**Calculated density, Debye temperature, band gap and longitudinal speed of sound for crystals of space group Imm2 that contain nitrogen**

Calculated density, Debye temperature, band gap and longitudinal speed of sound of 8 crystals of space group Imm2 that contain nitrogen are collected in the table. All values were obtained with PBEsol in VASP.

\begin{tabular}{lrrrr}
\hline
crystal & density (g/cm³) & elastic Debye temperature (K) & band gap (eV) & longitudinal speed of sound (km/s) \\
\hline
Al2GaP2N & 3.3 & 531.3 & 0.767 & 7.406 \\
Sc3AlN4 & 3.6 & 648.1 & 0.767 & 8.653 \\
Ga3AsPN & 5.2 & 410.4 & 0.000 & 5.708 \\
B3P2N & 3.2 & 1198.2 & 0.554 & 12.092 \\
AlGa2AsN2 & 5.2 & 500.1 & 0.000 & 6.498 \\
Al3AsPN & 3.3 & 505.3 & 0.420 & 7.186 \\
In3AsPN & 5.7 & 272.7 & 0.000 & 4.528 \\
Ga3AsN2 & 6.0 & 466.0 & 0.000 & 6.071 \\
\hline
\end{tabular}

Without exception, the order of the crystals in longitudinal speed of sound matches their order in Debye temperature.